Films that contain chlorine: computed electron affinity, band gap and mean nearest-neighbour distance

For 13 films that contain chlorine we compute the electron affinity, band gap and mean nearest-neighbour distance with PBEsol in VASP. The table gives the values.

| crystal | crystal structure | film | electron affinity (eV) | band gap (eV) | mean nearest-neighbour distance (Å) |
|---|---|---|---|---|---|
| Cu2AgCl3(100) | I-4m2 | 5.7 Å | 3.93 | 1.107 | 2.29 |
| Cd2PCl(11-20) | P3m1 | 4.3 Å | 3.77 | 1.950 | 2.46 |
| CsMgCl3(10-10) | P6_3/mmc | 12.5 Å | 1.08 | 5.149 | 2.69 |
| CdCl2(001) | Pnnm | 3.9 Å | 4.40 | 3.442 | 2.51 |
| NaCl(001) | rock salt | 5.6 Å | 1.74 | 5.088 | 2.76 |
| InAgCl2(001) | – | 9 Å, Ag at the surface | 4.00 | 1.987 | 2.63 |
| InCl(001) | – | 9 Å, In at the surface | 3.44 | 1.709 | 2.79 |
| LiInCl2(001) | – | 9 Å, Li at the surface | 3.53 | 2.408 | 2.42 |
| K2MgCl4(100) | I4/mmm | 7.4 Å | 1.81 | 4.234 | 2.63 |
| InAuCl2(001) | – | 9 Å, Au at the surface | 3.80 | 2.618 | 2.42 |
| Cu2BrCl(010) | Pmc2_1 | 13.2 Å | 4.19 | 1.022 | 2.31 |
| BaLa2Cl8(100) | C2/m | 12.6 Å | 3.47 | 4.020 | 2.85 |
| LaCl3(0001) | P6_3/m | 8.6 Å | 3.11 | 3.940 | 2.78 |

Crystals with a larger electron affinity mostly have a smaller band gap. A comparison of CdCl2(001) and InCl(001) runs against this tendency. CdCl2(001) has the larger electron affinity of the two (4.40 eV against 3.44 eV), while its band gap (3.442 eV) is larger than that of InCl(001) (1.709 eV). Among the crystals, CsMgCl3(10-10) reaches the largest band gap with 5.149 eV, while Cu2BrCl(010) shows the smallest band gap with 1.022 eV.